### The mean nearest-neighbour distance and band gap of crystals that contain sulfur

The table below lists the calculated mean nearest-neighbour distance and band gap of 18 crystals that contain sulfur. All values were obtained with AM05 in SIESTA.

| crystal | structure | mean nearest-neighbour distance (Å) | band gap (eV) |
|---|---|---|---|
| Pb2SeS | P-4m2 | 2.879 | 0.52 |
| Li4Tl2CS | R-3m | 2.503 | 0.00 |
| Na2AlGaS4 | I-4 | 2.405 | 3.17 |
| AlGaAg2S4 | I-4 | 2.342 | 1.60 |
| NbCrS2O10 | P4 | 1.589 | 0.00 |
| MgPb2S3 | Immm | 2.761 | 0.76 |
| Mg4Se3S | Pm-3m | 2.715 | 1.99 |
| MgPbS2 | P3m1 | 2.577 | 1.20 |
| TaPbS2 | P6_3/mmc | 2.577 | 0.00 |
| Hg3SeS2 | Imm2 | 2.555 | 0.00 |
| Mg3Cu2P2S | P4/mmm | 2.517 | 0.00 |
| Cu2SeS | P-6m2 | 2.490 | 0.00 |
| SnS | rock salt | 2.897 | 0.00 |
| NaAgS | Cmcm | 2.572 | 1.69 |
| ZnBeS2 | R3m | 2.162 | 2.83 |
| TaInSeS | Pmc2_1 | 2.600 | 0.00 |
| Zn6Te3Se2S | P31m | 2.464 | 0.52 |
| Mg4Te2SeS | C2/m | 2.765 | 0.46 |

The mean nearest-neighbour distance does not appear to follow the band gap in any recognisable way here.